### Table of maximum atomic spin moment and lattice parameter a for crystals of space group R-3 that contain oxygen

We list 13 crystals of space group R-3 that contain oxygen in the table below. Each row shows the maximum atomic spin moment and lattice parameter a of one crystal. These values were computed with PBE in SIESTA.

```
crystal,max. spin moment of an atom (μB),a (Å)
LiNiPO4,1.569,4.824
LiCoPO4,2.498,4.856
LiCuPO4,0.493,4.901
LiFePO4,3.470,4.907
MnCoO3,2.804,4.934
MnNiO3,2.876,4.966
LiMnPO4,4.558,5.023
VMnO3,4.179,5.045
TiCrO3,2.517,5.073
TiNiO3,1.542,5.074
CoSnO3,2.591,5.399
CuSnO3,0.582,5.410
La2AlNiO6,0.802,5.478
```

No crystal in the table has a maximum atomic spin moment above that of LiMnPO4, which is 4.558 μB. None has a maximum atomic spin moment below that of LiCuPO4, which is 0.493 μB. The maximum atomic spin moment does not follow the lattice parameter a in any clear way here. Compare LiCuPO4 with LiFePO4. Their lattice parameter a is close, at 4.901 Å and 4.907 Å. Their maximum atomic spin moment is clearly different, at 0.493 μB and 3.470 μB. The mean maximum atomic spin moment is 3.604 μB for the 4 crystals that contain manganese. It is 1.785 μB for all other crystals.